### Table of mean nearest-neighbour distance and density for crystals of space group R3m

The values of mean nearest-neighbour distance and density shown here for 9 crystals of space group R3m come from rev-vdW-DF2 calculations carried out in Quantum ESPRESSO. The mean atomic mass was worked out from the formula of each crystal, not from the calculations.

```
crystal      mean nearest-neighbour distance (Å)  mean atomic mass (u)  density (g/cm³)
Si4GeC5                                     1.79                 24.50            3.453
AlSe                                        2.46                 52.98            3.517
InS                                         2.54                 73.44            4.588
In2SeS                                      2.60                 85.17            5.012
SnS                                         2.88                 75.38            5.106
TiBeTeC                                     2.04                 49.12            5.260
InSe                                        2.67                 96.90            5.382
InTe                                        2.84                121.21            5.580
In2SnTe2Se2                                 2.86                108.78            6.343
```

The mean nearest-neighbour distance ranges from 1.79 Å for Si4GeC5 up to 2.88 Å for SnS. A higher mean atomic mass tends to go with a larger mean nearest-neighbour distance, although not in every case.

One exception is InSe against SnS: InSe has the higher mean atomic mass (96.90 u against 75.38 u), yet its mean nearest-neighbour distance is smaller, at 2.67 Å compared with 2.88 Å. Replacing one element by the one below it in its group gives the series InS 2.54 Å, InSe 2.67 Å, InTe 2.84 Å, and the mean nearest-neighbour distance rises each time.